### Defect formation energy and density of states near the Fermi level of nitrogen interstitials

The defect formation energy and density of states near the Fermi level tabulated here were calculated for 11 nitrogen interstitials. The calculations used PBE and were run in VASP.

```json
[
  {"crystal": "Ti3CN2", "crystal structure": "P-3m1", "defect": "N interstitial, cell of 25 atoms", "defect formation energy (eV)": 3.82, "DOS within 0.4 eV of the Fermi level (states/eV per atom)": 0.334},
  {"crystal": "ZrTiN2", "crystal structure": "R-3m", "defect": "N interstitial, cell of 29 atoms", "defect formation energy (eV)": 3.73, "DOS within 0.4 eV of the Fermi level (states/eV per atom)": 0.366},
  {"crystal": "TiTaNbC3", "crystal structure": "P3m1", "defect": "N interstitial, cell of 25 atoms", "defect formation energy (eV)": 3.65, "DOS within 0.4 eV of the Fermi level (states/eV per atom)": 0.309},
  {"crystal": "ZrTaC2", "crystal structure": "R-3m", "defect": "N interstitial, cell of 29 atoms", "defect formation energy (eV)": 3.44, "DOS within 0.4 eV of the Fermi level (states/eV per atom)": 0.269},
  {"crystal": "W3MoB8", "crystal structure": "P3m1", "defect": "N interstitial, cell of 49 atoms", "defect formation energy (eV)": 3.41, "DOS within 0.4 eV of the Fermi level (states/eV per atom)": 0.270},
  {"crystal": "ZrTi3N4", "crystal structure": "Cmmm", "defect": "N interstitial, cell of 33 atoms", "defect formation energy (eV)": 3.23, "DOS within 0.4 eV of the Fermi level (states/eV per atom)": 0.386},
  {"crystal": "W2B", "crystal structure": "I4/mcm", "defect": "N interstitial, −2% biaxial strain in the (001) plane, cell of 25 atoms", "defect formation energy (eV)": 2.74, "DOS within 0.4 eV of the Fermi level (states/eV per atom)": 0.520},
  {"crystal": "HfTiCN", "crystal structure": "R3m", "defect": "N interstitial, cell of 29 atoms", "defect formation energy (eV)": 2.52, "DOS within 0.4 eV of the Fermi level (states/eV per atom)": 0.274},
  {"crystal": "PtSi", "crystal structure": "Pnma", "defect": "N interstitial, cell of 33 atoms", "defect formation energy (eV)": 1.95, "DOS within 0.4 eV of the Fermi level (states/eV per atom)": 0.220},
  {"crystal": "Al2Ga2AsN3", "crystal structure": "Cm", "defect": "N interstitial, cell of 33 atoms", "defect formation energy (eV)": 1.80, "DOS within 0.4 eV of the Fermi level (states/eV per atom)": 0.108},
  {"crystal": "In", "crystal structure": "I4/mmm", "defect": "N interstitial, cell of 28 atoms", "defect formation energy (eV)": 1.28, "DOS within 0.4 eV of the Fermi level (states/eV per atom)": 0.457}
]
```

The defect formation energy and the density of states near the Fermi level do not appear to be related in any consistent way here. At 3.82 eV, the defect formation energy of the N interstitial in Ti3CN2 exceeds that of every other entry, and at 1.28 eV, the defect formation energy of the N interstitial in In is below all the rest. A mean defect formation energy of 3.39 eV is found for the 5 crystals that contain titanium, and one of 2.44 eV for those that do not. The defects are neutral, and their energies are for atoms exchanged with the pure elements.